Crystals of space group P3m1 that contain selenium and their calculated band gaps

The following table holds calculated values. It gives the band gaps for 9 crystals of space group P3m1 that contain selenium. The calculations used LAK in VASP. The crystal structures had been relaxed beforehand with a different method, r2SCAN. The mean atomic mass is not a result of the calculations. It follows from the formula of each crystal.

```
crystal     mean atomic mass (u)  band gap (eV)
Zn3SiSe                       61            0.0
Cd2TeSe                      108            0.9
NaLiSe2                       47            1.0
ZnCd5Se3S3                    80            1.5
MgCdSe2                       74            2.1
Zn3Se2S                       64            2.4
Zn2SeS                        60            2.5
ZnHgSe2                      106            0.5
Ca3SiSe                       45            1.3
```

Knowing the band gap of a crystal here says little about its mean atomic mass. The largest band gap belongs to Zn2SeS. The smallest band gap belongs to Zn3SiSe.